Results for films that contain carbon: density of states near the Fermi level and work function

The table below holds the density of states near the Fermi level and work function of 10 films that contain carbon. All values were calculated with LDA in SIESTA. Before these calculations, the structures were relaxed with PBEsol.

| crystal | crystal structure | film | DOS within 0.2 eV of the Fermi level (states/eV per atom) | work function (eV) |
|---|---|---|---|---|
| Ti2VC3(001) | Immm | 13.5 Å | 0.37 | 3.497 |
| TiVC2(110) | P4/mmm | 8.4 Å | 0.32 | 4.298 |
| CaCO(100) | – | 9 Å, C at the surface | 0.54 | 2.437 |
| Ta2NbC3(001) | Immm | 14.2 Å | 0.42 | 4.160 |
| Ta2C(10-10) | CdI2 type | 5.4 Å | 0.88 | 3.455 |
| TaNb3V2C6(100) | C2/m | 9.2 Å | 0.46 | 4.292 |
| ZrWC2(11-20) | P-6m2 | 6.2 Å | 0.57 | 3.474 |
| TiTaC2(10-10) | R-3m | 3.6 Å | 0.37 | 3.761 |
| Si4Ge2SnC3(100) | I-4m2 | 6.9 Å | 0.23 | 4.706 |
| HfMoCN(11-20) | P3m1 | 7.4 Å | 0.56 | 3.899 |

The work function ranges from 2.437 eV for CaCO(100) to 4.706 eV for Si4Ge2SnC3(100). As a tendency, crystals whose density of states near the Fermi level is higher have a smaller work function. A counterexample is TaNb3V2C6(100), whose density of states near the Fermi level of 0.46 states/eV per atom is higher than the 0.37 states/eV per atom of Ti2VC3(001), while its work function, 4.292 eV, is larger than the 3.497 eV found for Ti2VC3(001). The comparison of ZrWC2(11-20) with CaCO(100) runs counter to the tendency as well: a higher density of states near the Fermi level, 0.57 states/eV per atom as opposed to 0.54 states/eV per atom, goes with a work function that is larger, 3.474 eV as opposed to 2.437 eV.